For 14 crystals of three elements, the formation energy and volume per atom were calculated with PBEsol using the unnamed plane-wave code. The results are collected in the following table. The mean atomic mass is derived from the formula alone and does not come from the calculations.

| crystal | formation energy (eV/atom) | volume per atom (Å³) | mean atomic mass (u) |
|---|---|---|---|
| TiMoN2 (P-3m1) | −1.17 | 9.596 | 43 |
| Co3NiSi8 (Pm-3m) | −0.57 | 12.567 | 38 |
| RuOsP4 (P2_1/c) | −0.66 | 14.424 | 69 |
| InCu4Sn (F-43m) | 0.00 | 14.817 | 81 |
| NiPbC (half-Heusler) | 1.54 | 15.210 | 93 |
| Al2CdAg5 (Pmm2) | −0.09 | 16.648 | 88 |
| In3Cu4Au (P-6m2) | 0.20 | 17.119 | 99 |
| CuAu5Sn2 (Pmm2) | −0.06 | 18.049 | 161 |
| AlGaS5 (I-4) | −0.53 | 20.061 | 37 |
| AlGa5P6 (Cm) | −0.44 | 20.175 | 47 |
| Ge3SnSe4 (Pm-3m) | −0.26 | 22.858 | 82 |
| BaAlSi (P-6m2) | −0.42 | 26.854 | 64 |
| In5Sb2P3 (I-4m2) | −0.11 | 28.835 | 91 |
| MgZn4Te5 (R3m) | −0.47 | 28.930 | 92 |

A higher mean atomic mass generally goes together with a higher formation energy in this table. The tendency does not hold for MgZn4Te5 and InCu4Sn. Although the mean atomic mass of MgZn4Te5 is higher (92 u, compared with 81 u), its formation energy of −0.47 eV/atom is lower than the 0.00 eV/atom of InCu4Sn. NiPbC and MgZn4Te5 have nearly the same mean atomic mass (93 u and 92 u) but clearly different values of the formation energy (1.54 eV/atom and −0.47 eV/atom). The formation energy ranges from −1.17 eV/atom for TiMoN2 to 1.54 eV/atom for NiPbC.